The table below covers 7 crystals that contain indium. The effective hole mass, mean nearest-neighbour distance and effective electron mass in it were calculated with rev-vdW-DF2, using Quantum ESPRESSO. The mean atomic mass column is just worked out from the formula of each crystal.

| crystal | structure | hole mass (mₑ) | mean nearest-neighbour distance (Å) | mean atomic mass (u) | electron mass (mₑ) |
|---|---|---|---|---|---|
| InB2N3 | P6_3/mcm | 1.07 | 1.5663 | 30 | 0.85 |
| InBN2 | P-62m | 0.68 | 1.6383 | 38 | 0.27 |
| InCl | I4/mmm | 0.62 | 2.8878 | 75 | 0.43 |
| Mg2In2Te2S3 | P-3m1 | 0.25 | 2.5834 | 70 | 0.30 |
| In2TeSe | C2/m | 0.23 | 2.7821 | 109 | 0.13 |
| GaInSe2 | P3m1 | 0.12 | 2.5664 | 86 | 0.07 |
| In4Se3S | P3m1 | 0.12 | 2.6383 | 91 | 0.07 |

There's a tendency here. Where the mean atomic mass is higher, the mean nearest-neighbour distance is usually larger as well. If you compare In4Se3S with InCl, it goes against the trend. In4Se3S has the higher mean atomic mass (91 u against 75 u), and still its mean nearest-neighbour distance (2.6383 Å) is smaller than that of InCl (2.8878 Å). For mean nearest-neighbour distance, the two ends are InCl at 2.8878 Å and InB2N3 at 1.5663 Å.